**A look at band gap, effective electron mass and effective hole mass across crystals of three elements**

We calculated band gap, effective electron mass and effective hole mass for 14 crystals of three elements with r2SCAN, using the unnamed code, and put the results in the table below. The structures themselves were relaxed beforehand with PBE.

| crystal | structure | band gap (eV) | electron mass (mₑ) | hole mass (mₑ) |
|---|---|---|---|---|
| Ca3Zn2O5 | R-3m | 3.36 | 0.4 | 0.9 |
| PbTiO3 | I4/m | 2.75 | 1.1 | 1.2 |
| YGa5N6 | P3m1 | 1.89 | 0.2 | 0.6 |
| Hf3Si3N8 | Imm2 | 1.68 | 0.5 | 0.7 |
| Sc3Ga2N5 | C2/m | 1.55 | 0.5 | 0.5 |
| TiWO5 | Pmn2_1 | 1.50 | 0.8 | 2.3 |
| Zr3Sn3N8 | Imm2 | 1.29 | 0.2 | 0.7 |
| HfSi6C7 | R3m | 1.23 | 1.1 | 0.8 |
| ZnCdSe2 | P-4m2 | 1.21 | 0.1 | 0.2 |
| Si6SnC7 | R3m | 1.09 | 0.4 | 0.6 |
| OsAsP | Pmn2_1 | 0.88 | 0.8 | 1.0 |
| Zn3TeS2 | P3m1 | 0.69 | 0.2 | 0.3 |
| InAuS3 | C2/c | 0.66 | 0.6 | 1.7 |
| Sc7AlN8 | C2/m | 0.50 | 0.3 | 0.4 |

There's a general trend here: the larger the effective hole mass, the larger the effective electron mass, more or less. One exception is Zr3Sn3N8 against Sc3Ga2N5: Zr3Sn3N8 has the larger effective hole mass (0.7 mₑ versus 0.5 mₑ), but its effective electron mass is smaller, 0.2 mₑ versus 0.5 mₑ.